Gap between filled and empty levels and distance to the site's neighbours for selenium-doped crystals

For each of 11 selenium-doped crystals, the table gives gap between filled and empty levels and distance to the site's neighbours. These are r2SCAN results obtained with the unnamed plane-wave code.

```json
[
  {"crystal": "CdCu2SiS4", "crystal structure": "Pmn2_1", "defect": "Se-doped, cell of 32 atoms", "gap between filled and empty levels (eV)": 1.379, "mean distance to neighbours (Å)": 2.45},
  {"crystal": "Ga3AsP2", "crystal structure": "Cm", "defect": "Se-doped, cell of 36 atoms", "gap between filled and empty levels (eV)": 0.000, "mean distance to neighbours (Å)": 2.54},
  {"crystal": "ZnGeO3", "crystal structure": "R3c", "defect": "Se-doped, cell of 40 atoms", "gap between filled and empty levels (eV)": 1.366, "mean distance to neighbours (Å)": 2.27},
  {"crystal": "Nb2W2MoS10", "crystal structure": "–", "defect": "Se-doped, sheet, cell of 30 atoms", "gap between filled and empty levels (eV)": 0.000, "mean distance to neighbours (Å)": 2.57},
  {"crystal": "SiN2", "crystal structure": "Pa-3", "defect": "Se-doped, cell of 48 atoms", "gap between filled and empty levels (eV)": 2.515, "mean distance to neighbours (Å)": 2.07},
  {"crystal": "TaCu3Te4", "crystal structure": "P-43m", "defect": "Se-doped, cell of 32 atoms", "gap between filled and empty levels (eV)": 1.268, "mean distance to neighbours (Å)": 2.46},
  {"crystal": "Ga2In6As7P", "crystal structure": "Pm", "defect": "Se-doped, cell of 32 atoms", "gap between filled and empty levels (eV)": 0.000, "mean distance to neighbours (Å)": 2.74},
  {"crystal": "SiO2", "crystal structure": "P4_2/mnm", "defect": "Se-doped, cell of 24 atoms", "gap between filled and empty levels (eV)": 3.351, "mean distance to neighbours (Å)": 1.96},
  {"crystal": "GaP", "crystal structure": "zinc blende", "defect": "Se-doped, cell of 32 atoms", "gap between filled and empty levels (eV)": 0.396, "mean distance to neighbours (Å)": 2.60},
  {"crystal": "Cu2ZnSnS4", "crystal structure": "I-4", "defect": "Se-doped, cell of 40 atoms", "gap between filled and empty levels (eV)": 0.710, "mean distance to neighbours (Å)": 2.49},
  {"crystal": "ZnSnAs2", "crystal structure": "I-42d", "defect": "Se-doped, cell of 32 atoms", "gap between filled and empty levels (eV)": 0.000, "mean distance to neighbours (Å)": 2.65}
]
```

The table shows a tendency toward a smaller gap between filled and empty levels in crystals with a larger distance to the site's neighbours. One exception: Se-doped GaP, with distance to the site's neighbours 2.60 Å, has a gap between filled and empty levels of 0.396 eV, while Se-doped Ga3AsP2, with distance to the site's neighbours 2.54 Å, has 0.000 eV. So Se-doped GaP has the larger distance to the site's neighbours but its gap between filled and empty levels is larger. Mean gap between filled and empty levels: 2.415 eV for the 3 crystals that contain silicon, 0.468 eV for the rest.